### Calculated effective hole mass and effective electron mass of crystals that contain tellurium

Each of the 18 crystals that contain tellurium in this table comes with its effective hole mass and effective electron mass, as calculated with LAK in VASP.

```
crystal             hole mass (mₑ)  electron mass (mₑ)
CdTe (zinc blende)            0.21               0.090
Cd6Te3Se2S (P3m1)             0.29               0.104
Zn2TeSe (P-4m2)               0.28               0.125
Zn2TeSe (R3m)                 0.26               0.138
MgZnTe2 (R3m)                 0.32               0.145
Pb4TeSe2S (I4/mmm)            0.16               0.183
Bi4TeSO4 (Cmmm)               0.53               0.187
CsPt2Te3 (R-3m)               0.84               0.285
Mg4Te3S (Cm)                  0.57               0.300
Li2Al3AgTe6 (P31m)            0.40               0.333
BaMgTe4 (P2_1/c)              0.58               0.464
Li2GeTeO6 (R3)                2.11               0.523
KLaTeS (R3m)                  0.71               0.677
KScTeS (R3m)                  0.41               0.737
KTeCN (Pbcm)                  1.47               0.889
BaTiTe3 (P3m1)                0.84               0.915
TeO2 (P4_12_12)               2.12               0.976
Sc2TeO2 (I4/mmm)              0.39               1.373
```

No crystal in the table exceeds the effective electron mass of Sc2TeO2, at 1.373 mₑ, and none falls below that of CdTe, at 0.090 mₑ. Crystals with a larger effective electron mass tend to have a larger effective hole mass as well, though not in every case. Not every crystal fits. Sc2TeO2 has an effective electron mass of 1.373 mₑ and CsPt2Te3 one of 0.285 mₑ, so the effective electron mass of Sc2TeO2 is larger. Yet the effective hole mass of Sc2TeO2 is smaller: 0.39 mₑ against 0.84 mₑ. The comparison of Pb4TeSe2S with Cd6Te3Se2S also goes against the trend. The effective electron mass of Pb4TeSe2S is larger (0.183 mₑ versus 0.104 mₑ), while its effective hole mass (0.16 mₑ) is smaller than that of Cd6Te3Se2S (0.29 mₑ). On average, the effective electron mass is 0.138 mₑ for the 4 crystals that contain selenium and 0.564 mₑ for the others.